Distance to the site's neighbours, change in volume per atom and density of states near the Fermi level in a set of point defects in crystals that contain nickel

The table covers 12 point defects in crystals that contain nickel. Its columns give the distance to the site's neighbours, change in volume per atom and density of states near the Fermi level, computed with PBEsol in the unnamed code.

```json
[
  {"crystal": "NiSi", "crystal structure": "P2_13", "defect": "Sn-doped, cell of 32 atoms", "mean distance to neighbours (Å)": 2.5526, "change in volume (%)": 2.790, "DOS within 0.4 eV of the Fermi level (states/eV per atom)": 0.372},
  {"crystal": "FeNi3", "crystal structure": "Cu3Au type", "defect": "Zr-doped, cell of 32 atoms", "mean distance to neighbours (Å)": 2.5638, "change in volume (%)": 2.519, "DOS within 0.4 eV of the Fermi level (states/eV per atom)": 0.831},
  {"crystal": "Co3Ni2Si10", "crystal structure": "R-3m", "defect": "16.7% Au", "mean distance to neighbours (Å)": 2.5064, "change in volume (%)": 2.242, "DOS within 0.4 eV of the Fermi level (states/eV per atom)": 0.231},
  {"crystal": "CaAl2Ni3", "crystal structure": "P6/mmm", "defect": "Ba-doped, cell of 36 atoms", "mean distance to neighbours (Å)": 3.2186, "change in volume (%)": 1.737, "DOS within 0.4 eV of the Fermi level (states/eV per atom)": 0.458},
  {"crystal": "Al4NiPt3", "crystal structure": "R3", "defect": "Li-doped, cell of 32 atoms", "mean distance to neighbours (Å)": 2.6576, "change in volume (%)": 0.811, "DOS within 0.4 eV of the Fermi level (states/eV per atom)": 0.155},
  {"crystal": "FeNi", "crystal structure": "P4/mmm", "defect": "Cu-doped, cell of 32 atoms", "mean distance to neighbours (Å)": 2.4853, "change in volume (%)": 0.264, "DOS within 0.4 eV of the Fermi level (states/eV per atom)": 0.815},
  {"crystal": "MnNi3", "crystal structure": "Cu3Au type", "defect": "Fe-doped, cell of 32 atoms", "mean distance to neighbours (Å)": 2.4829, "change in volume (%)": 0.199, "DOS within 0.4 eV of the Fermi level (states/eV per atom)": 1.159},
  {"crystal": "Zn6Ni5Au", "crystal structure": "Pmmm", "defect": "Co-doped, cell of 24 atoms", "mean distance to neighbours (Å)": 2.5466, "change in volume (%)": -0.126, "DOS within 0.4 eV of the Fermi level (states/eV per atom)": 0.403},
  {"crystal": "ThNi2B2C", "crystal structure": "I4/mmm", "defect": "Co-doped, cell of 30 atoms", "mean distance to neighbours (Å)": 2.0517, "change in volume (%)": -0.178, "DOS within 0.4 eV of the Fermi level (states/eV per atom)": 0.502},
  {"crystal": "NiGe", "crystal structure": "Pnma", "defect": "25% Fe", "mean distance to neighbours (Å)": 2.5431, "change in volume (%)": -0.623, "DOS within 0.4 eV of the Fermi level (states/eV per atom)": 0.379},
  {"crystal": "HfNi2", "crystal structure": "cubic Laves", "defect": "Ti-doped, cell of 24 atoms", "mean distance to neighbours (Å)": 2.8279, "change in volume (%)": -1.092, "DOS within 0.4 eV of the Fermi level (states/eV per atom)": 0.830},
  {"crystal": "SrNiAgAs2", "crystal structure": "I-4m2", "defect": "25% P, +2% biaxial strain in the (001) plane", "mean distance to neighbours (Å)": 2.3782, "change in volume (%)": -2.230, "DOS within 0.4 eV of the Fermi level (states/eV per atom)": 0.360}
]
```

The highest density of states near the Fermi level belongs to Fe-doped MnNi3, with 1.159 states/eV per atom. The lowest density of states near the Fermi level belongs to Li-doped Al4NiPt3, with 0.155 states/eV per atom. These crystals show no clear relation between change in volume per atom and density of states near the Fermi level.